This table records the mean nearest-neighbour distance, maximum atomic spin moment and density of states near the Fermi level obtained for 6 films that contain zinc. All values were calculated with PBEsol in Quantum ESPRESSO.

```
crystal	crystal structure	film	mean nearest-neighbour distance (Å)	max. spin moment of an atom (μB)	DOS within 0.2 eV of the Fermi level (states/eV per atom)
ZnCo2Sn(110)	P4/mmm	4.3 Å	2.490	1.41	1.298
ZnCoSO(11-20)	P3m1	5.2 Å	1.973	2.29	0.542
MnZn(110)	CsCl type	4.2 Å	2.597	3.19	1.392
Mn2ZnAl(110)	P4/mmm	3.8 Å	2.561	3.25	1.017
Mn2ZnNi(110)	P4/mmm	4.1 Å	2.432	3.50	0.659
Mg5Mn2Zn3O10(001)	–	11 Å, Mn at the surface	2.104	3.97	0.051
```

Of all entries, the density of states near the Fermi level of MnZn(110) was highest (1.392 states/eV per atom), and that of Mg5Mn2Zn3O10(001) was lowest (0.051 states/eV per atom). Crystals with a higher density of states near the Fermi level mostly had a larger mean nearest-neighbour distance as well. Against this tendency, the mean nearest-neighbour distance of ZnCo2Sn(110) (2.490 Å) was smaller than that of Mn2ZnAl(110) (2.561 Å), even though its density of states near the Fermi level was higher (1.298 states/eV per atom against 1.017 states/eV per atom).